This table holds calculated density, shear modulus and lattice parameter c for 6 crystals of space group Pmm2 that contain sulfur. The method is SevenNet-l3i5, and the program is SevenNet.

| crystal | density (g/cm³) | shear modulus (GPa) | c (Å) |
|---|---|---|---|
| MnBeSeS | 3.63 | 25.9 | 5.646 |
| BeCdSeS | 4.50 | 24.0 | 5.831 |
| Zn4Te3S | 5.19 | 20.2 | 5.999 |
| Cd4Te3S | 5.34 | 13.0 | 6.450 |
| Zn3HgTe3S | 5.86 | 17.7 | 6.155 |
| Zn2Hg2Te3S | 6.46 | 15.5 | 6.294 |

Of all entries, MnBeSeS has the highest shear modulus (25.9 GPa) and Cd4Te3S the lowest (13.0 GPa). Without exception, the order in lattice parameter c is the order in shear modulus turned around.